Let us work through a set of 8 crystals of space group P31m that contain carbon. Their volume per atom and lattice parameter c were calculated with CP2K 2026.2 at the PBE level and are listed below.

```
crystal	volume per atom (Å³)	c (Å)
Si5GeC6	10.770	5.12
TiSi5C6	10.910	5.07
TaSi5C6	11.050	5.05
Si5SnC6	11.341	5.21
Zr3HfNb2C3N3	12.033	5.50
Zr3Hf2NbC3N3	12.233	5.52
Si2GePb3C6	15.002	5.76
SiGe2Pb3C6	15.400	5.80
```

The largest lattice parameter c in the table belongs to SiGe2Pb3C6 (5.80 Å). The smallest belongs to TaSi5C6 (5.05 Å). There is a clear tendency here: where the lattice parameter c is larger, the volume per atom is usually larger too. An exception appears with Si5GeC6 and TaSi5C6. Although Si5GeC6 has the larger lattice parameter c (5.12 Å against 5.05 Å), its volume per atom of 10.770 Å³ is smaller than the 11.050 Å³ of TaSi5C6.

With PBE, calculated volumes are usually slightly larger than measured ones, so the densities come out slightly low. Whether every crystal here can actually be made is not something these calculations show. Some of them are known only on paper.